## Calculated transverse speed of sound and mean nearest-neighbour distance of crystals of space group Cmmm

This table summarises the transverse speed of sound and mean nearest-neighbour distance of 8 crystals of space group Cmmm. Each value comes from a MACE-MPA-0 calculation run in MACE 0.3.16.

| crystal | transverse speed of sound (km/s) | mean nearest-neighbour distance (Å) |
|---|---|---|
| Fe2Ni9Pt | 3.040 | 2.482 |
| Fe3Ni2Pt | 2.643 | 2.553 |
| Al4Ni3Pt | 2.597 | 2.517 |
| Ti2Sn3O10 | 3.956 | 2.002 |
| FeCo2Ni | 2.812 | 2.498 |
| Fe5CuPt2 | 2.169 | 2.623 |
| Al6NiPt2Ru3 | 3.209 | 2.571 |
| ScNi2Pt3 | 2.144 | 2.585 |

There is a broad tendency for a higher transverse speed of sound to go with a smaller mean nearest-neighbour distance. Al6NiPt2Ru3 and Al4Ni3Pt go against this tendency. Al6NiPt2Ru3 has the higher transverse speed of sound (3.209 km/s against 2.597 km/s), yet its mean nearest-neighbour distance is larger (2.571 Å against 2.517 Å).